# Density of states near the Fermi level and formation energy of crystals of two elements

All values in this table were calculated with r2SCAN, using the unnamed code. It covers the density of states near the Fermi level and formation energy of 13 crystals of two elements.

\begin{tabular}{lrr}
\hline
crystal & DOS within 0.2 eV of the Fermi level (states/eV per atom) & formation energy (eV/atom) \\
\hline
AlCu3 (Pm-3n) & 0.259 & -0.150 \\
VB2 (P6/mmm) & 0.380 & -0.775 \\
Ni3P (P6\_322) & 0.390 & -0.146 \\
YMg3 (Fm-3m) & 0.426 & -0.103 \\
ZnPb3 (P6\_3/mmc) & 0.440 & 0.157 \\
NiCu3 (P6\_3/mmc) & 0.456 & 0.040 \\
HfAu2 (I4/mmm) & 0.473 & -0.595 \\
SiSn (CsCl type) & 0.497 & 0.667 \\
KHg2 (Imma) & 0.505 & -0.297 \\
Ta3C2 (P6\_3/mmc) & 0.548 & -0.439 \\
AgW3 (P2/m) & 0.620 & 0.509 \\
Pt7Sb (Fm-3m) & 1.029 & -0.098 \\
Na2F3 (R-3c) & 1.661 & -2.156 \\
\hline
\end{tabular}

Across these crystals, the formation energy gave no useful indication of the density of states near the Fermi level. The upper end of the formation energy range was 0.667 eV/atom, for SiSn. The lower end was -2.156 eV/atom, for Na2F3.